The 8 crystals of two elements in the table are listed with their mean nearest-neighbour distance, formation energy and density of states near the Fermi level. These were obtained from calculations with optPBE-vdW in VASP. The mean atomic mass requires no calculation beyond the formula.

| crystal | structure | mean nearest-neighbour distance (Å) | formation energy (eV/atom) | DOS within 0.2 eV of the Fermi level (states/eV per atom) | mean atomic mass (u) |
|---|---|---|---|---|---|
| Mn2Al | I4/mmm | 2.42 | -0.280 | 0.961 | 45.62 |
| MnB | I4_1/amd | 1.99 | -0.452 | 0.690 | 32.87 |
| CoGe | C2/m | 2.40 | -0.173 | 0.575 | 65.78 |
| MnAl2 | P4/mmm | 2.51 | -0.239 | 0.526 | 36.30 |
| Au3Pt | P-6m2 | 2.89 | 0.024 | 0.398 | 196.50 |
| IrGe | C2/m | 2.53 | -0.168 | 0.361 | 132.43 |
| MoB | I4_1/amd | 2.10 | -0.459 | 0.346 | 53.38 |
| Ge3Sn | P-4m2 | 2.58 | 0.039 | 0.078 | 84.15 |

The highest formation energy belongs to Ge3Sn (0.039 eV/atom), the lowest formation energy to MoB (-0.459 eV/atom). Crystals with a higher formation energy mostly have a larger mean nearest-neighbour distance as well. MnB and MoB run against this tendency. MnB has the higher formation energy, -0.452 eV/atom against -0.459 eV/atom, but its mean nearest-neighbour distance, 1.99 Å, is smaller than the 2.10 Å of MoB.